With LDA in GPAW 26.7.0, the band gaps were calculated for 11 crystals of three elements. The table collects the results. These calculations start from structures that had already been relaxed with PBE. No calculation is needed for the mean atomic mass, which follows from the formula alone.

| crystal | band gap (eV) | mean atomic mass (u) |
|---|---|---|
| Mn2Cr2C (P4/mmm) | 0.000 | 45.18 |
| Hf3Ti5N8 (P4mm) | 0.000 | 55.43 |
| Al3CoCu (P3m1) | 0.000 | 40.69 |
| Sn2TeS (P4/mmm) | 0.000 | 99.27 |
| AuPdSn2 (P-3m1) | 0.000 | 135.20 |
| Ge2SnTe3 (Cm) | 0.320 | 107.80 |
| NaCuO (P4/mmm) | 0.336 | 34.18 |
| FePCl (Pmn2_1) | 0.535 | 40.76 |
| Al3As2P (P3m1) | 1.297 | 43.63 |
| ScGaN2 (R-3m) | 1.347 | 35.67 |
| Li6BrF5 (P2/m) | 2.810 | 18.04 |

On the whole, band gap and mean atomic mass move in opposite directions: where the band gap is larger, the mean atomic mass tends to be lower. One exception is Ge2SnTe3: its band gap is larger than that of Mn2Cr2C (0.320 eV against 0.000 eV), yet its mean atomic mass is higher, at 107.80 u against 45.18 u. Al3As2P and Al3CoCu form a further exception. The band gap of Al3As2P, 1.297 eV, is larger than the 0.000 eV of Al3CoCu, whereas the mean atomic mass of Al3As2P, 43.63 u, is higher than the 40.69 u of Al3CoCu.